Table of crystals that contain aluminium with density and formation energy

The numbers below are calculated, not measured: density and formation energy for 13 crystals that contain aluminium, obtained with PBE in the unnamed plane-wave code. The mean atomic mass is listed for reference. It is fixed by the composition, not computed.

```
crystal      structure  mean atomic mass (u)  density (g/cm³)  formation energy (eV/atom)
TiAlIr2         P4/mmm                114.82             13.1                     −0.8994
Al2Ga2As3N         R3m                 54.02              4.4                     −0.2085
Y2Sc3AlN6           C2                 35.31              4.8                     −1.5826
TiNb5AlRu7        Amm2                 89.06              9.6                     −0.3851
Al4AsP3     I2_12_12_1                 34.47              2.7                     −0.5966
GaAlSb2             Cm                 85.06              4.7                     −0.1561
ScAl3Ga2N6        C2/m                 29.12              5.1                     −0.8574
YScAlN3             Cc                 33.81              4.0                     −1.4911
Al2Os6C         P4/mmm                134.15             16.2                      0.2475
ScAlO3             R32                 23.99              3.9                     −3.1727
AlNi              C2/m                 42.84              5.5                     −0.5797
AlIn2N3         P6_3mc                 49.77              5.8                     −0.2676
Nb3Al8            C2/m                 44.96              4.6                     −0.3436
```

If you sort by formation energy, Al2Os6C comes out on top with 0.2475 eV/atom and ScAlO3 at the bottom with −3.1727 eV/atom. Mean atomic mass and formation energy broadly move in the same direction in this set: a higher mean atomic mass tends to come with a higher formation energy.

Compare TiAlIr2 with Nb3Al8. Although TiAlIr2 has the higher mean atomic mass, 114.82 u against 44.96 u, its formation energy of −0.8994 eV/atom is lower than that of Nb3Al8, −0.3436 eV/atom. Splitting the table helps here: 4 crystals contain scandium, with a mean formation energy of −1.7759 eV/atom, while the others average −0.3543 eV/atom. PBE usually gives volumes slightly larger than measured, and so densities slightly too low.